Listed are 10 crystals that contain aluminium and their elastic constant C13, Debye temperature and formation energy. The calculations used PET-MAD-S 1.6 and were carried out in UPET.

| crystal | structure | C13 (GPa) | elastic Debye temperature (K) | formation energy (eV/atom) |
|---|---|---|---|---|
| TiAlWC | P-3m1 | 106.2 | 509.73 | -0.4185 |
| Al5As2P3 | R3m | 36.1 | 463.05 | -0.6819 |
| HfAlN2F | P-6m2 | 50.0 | 456.85 | -1.8179 |
| Al4As3P | R3m | 34.4 | 410.04 | -0.6401 |
| HfAl2 | P6/mmm | 66.7 | 394.41 | -0.4430 |
| Al3B3Sb5P | P3m1 | 39.3 | 363.66 | 0.0955 |
| CaAlAs | P3m1 | 32.9 | 352.87 | -0.7271 |
| Al3SbPN | P3m1 | 54.8 | 340.62 | -0.3820 |
| AlGaIn4P6 | P3m1 | 34.5 | 329.13 | -0.4233 |
| ScAlP2 | P-4m2 | 62.3 | 315.54 | -0.8860 |

Al3B3Sb5P has the highest formation energy in the table, 0.0955 eV/atom. The lowest formation energy belongs to HfAlN2F, at -1.8179 eV/atom. Between the elastic constant C13 and the formation energy, this table shows no clear connection.